## Results for crystals that contain phosphorus: transverse speed of sound, Young's modulus, c-axis Drude plasma energy and elastic constant C33

For 8 crystals that contain phosphorus, I calculated the transverse speed of sound, Young's modulus, c-axis Drude plasma energy and elastic constant C33 with PBEsol as implemented in VASP. The results are collected in the following table.

```
crystal  structure  transverse speed of sound (km/s)  Young's modulus (GPa)  c-axis Drude plasma energy (eV)  C33 (GPa)
Mo2AsP       P-6m2                               3.9                    323                              6.0        460
Nb2AsP       P-6m2                               3.9                    287                              2.7        386
WP         WC type                               3.5                    382                              6.7        549
TaP        WC type                               3.4                    332                              2.5        448
Zr2PC        P-3m1                               3.4                    184                              3.6        277
Ta2AsP       P-6m2                               3.2                    311                              2.4        414
Hf2PC        P-3m1                               2.7                    215                              3.5        318
In2AsP        R-3m                               2.2                     85                              6.8        107
```

I obtain the highest c-axis Drude plasma energy for In2AsP, with 6.8 eV, and the lowest for Ta2AsP, with 2.4 eV. I could not identify a clear trend linking the c-axis Drude plasma energies to the Young's moduli in this set. For WP and In2AsP I obtain nearly equal c-axis Drude plasma energies (6.7 eV and 6.8 eV) but distinctly different Young's moduli, namely 382 GPa and 85 GPa.